The table lists the gap between filled and empty levels and defect formation energy of 14 point defects in crystals that contain oxygen, calculated with PBE+D3(BJ) in VASP 6.6.1.

| crystal | crystal structure | defect | gap between filled and empty levels (eV) | defect formation energy (eV) |
|---|---|---|---|---|
| MgSn2O3 | P2_1/m | Mg-on-Sn antisite (site 1 of 2), cell of 24 atoms | 1.488 | −1.926 |
| ZnAl2SiO6 | P-3m1 | Si-on-Zn antisite, cell of 40 atoms | 0.000 | 0.188 |
| Sb2Te2O | C2/m | Sb-on-Te antisite (site 2 of 2), cell of 30 atoms | 0.000 | 0.757 |
| Al2AsPO8 | P222 | O interstitial, cell of 25 atoms | 3.258 | 0.898 |
| V2O5 | P2_1/m | O interstitial, cell of 29 atoms | 0.590 | 0.983 |
| ZnO | rock salt | O vacancy, cell of 31 atoms | 1.310 | 1.423 |
| Te6Br2O11 | Cmcm | O interstitial, cell of 39 atoms | 0.970 | 2.026 |
| Bi2SO5 | Aem2 | H interstitial, cell of 33 atoms | 0.000 | 2.345 |
| Ge2CO2 | I-4m2 | Ge-on-C antisite, cell of 25 atoms | 0.362 | 3.022 |
| Mg4H2O5 | P-3m1 | O vacancy (site 2 of 3), cell of 43 atoms | 4.946 | 3.944 |
| ZrO2 | CdI2 type | Zr vacancy, cell of 26 atoms | 0.000 | 4.149 |
| Si3As2O9 | P6_3/m | O vacancy (next to 1 As and 1 Si), cell of 27 atoms | 3.578 | 4.217 |
| NbI2O | C2 | O vacancy, cell of 31 atoms | 0.000 | 5.281 |
| NiO2 | P-3m1 | Ni vacancy, cell of 26 atoms | 0.040 | 6.465 |

The Ni vacancy in NiO2 has the highest defect formation energy, at 6.465 eV. The Mg-on-Sn antisite in MgSn2O3 has the lowest, at −1.926 eV. The gap between filled and empty levels varies without a clear pattern when the crystals are ordered by defect formation energy. Close in defect formation energy (4.149 eV against 4.217 eV), the Zr vacancy in ZrO2 and the O vacancy in Si3As2O9 still differ clearly in gap between filled and empty levels (0.000 eV against 3.578 eV). The pure elements serve as the reservoir for added or removed atoms, and all defects are neutral.